## Crystals of space group C2: calculated band gaps

Using VASP 6.6.1, I obtained the band gaps of 18 crystals of space group C2 at the HSE06 level. These calculated values are listed in the table. The structures used here had been relaxed with PBEsol in advance. The mean atomic mass follows from the formula and does not depend on the calculations. Calculations of this kind do not show whether all of these crystals can be made, and some of them exist only on paper.

```
crystal      mean atomic mass (u)  band gap (eV)
Ta2Pb3O8                     85.5          4.055
KCuH2O2                      22.8          4.117
MgGa2Te2Se2                  82.4          2.348
TiSiO4                       23.3          5.458
LiSbTe2                      96.0          0.496
YSc2Al3N6                    28.7          2.030
V2AuSbO7                     48.4          2.811
BiSbTe3                     142.7          0.348
LaScSi2O7                    32.0          6.670
LiScAs2O7                    28.5          5.578
Ga2In3Sb5                   109.3          0.548
Si5Ge2C3                     32.2          1.172
TaNb3N4                      64.5          0.923
LaScHf2O7                    59.3          5.738
Pb3P2O8                      62.4          4.967
Ti3GeO8                      28.7          5.188
Ta2Zn3CdN6                   62.9          2.523
Li2TaNbO6                    38.4          5.345
```

I observe a general tendency for the band gap to be smaller in crystals whose mean atomic mass is higher, with some exceptions. This does not hold for LaScHf2O7 and KCuH2O2. Although LaScHf2O7 has the higher mean atomic mass (59.3 u against 22.8 u), its band gap (5.738 eV) is larger than that of KCuH2O2 (4.117 eV). The mean band gap is 4.993 eV among the 10 crystals that contain oxygen and 1.298 eV among those that do not. Although the mean atomic mass is almost equal for LaScSi2O7 (32.0 u) and Si5Ge2C3 (32.2 u), the band gap is 6.670 eV for the former and 1.172 eV for the latter.